Calculated maximum zone-centre phonon frequency without LO shift and elastic constant C13 of crystals that contain tantalum

Calculations with PET-OMat-S in UPET 0.3.1 give the maximum zone-centre phonon frequency without LO shift and elastic constant C13 of the 6 crystals that contain tantalum shown in the table.

```
crystal	structure	max. phonon at Γ, no LO shift (cm⁻¹)	C13 (GPa)
TaGaCu4O8	I-4m2	832	49
LiTaN2	R-3m	740	50
MgTa11Si8	P4/m	454	128
Ta3Co3SiGe2	P-6	418	171
TaAl2Co	P4/mmm	385	111
Ta2CuRu	P4/mmm	171	206
```

Ta2CuRu has the highest elastic constant C13 in the table, at 206 GPa, and TaGaCu4O8 the lowest, at 49 GPa. Maximum zone-centre phonon frequency without LO shift and elastic constant C13 tend to move in opposite directions, a higher maximum zone-centre phonon frequency without LO shift mostly going with a lower elastic constant C13. Although the maximum zone-centre phonon frequency without LO shift of MgTa11Si8 is higher than that of TaAl2Co (454 cm⁻¹ against 385 cm⁻¹), its elastic constant C13 is higher (128 GPa against 111 GPa).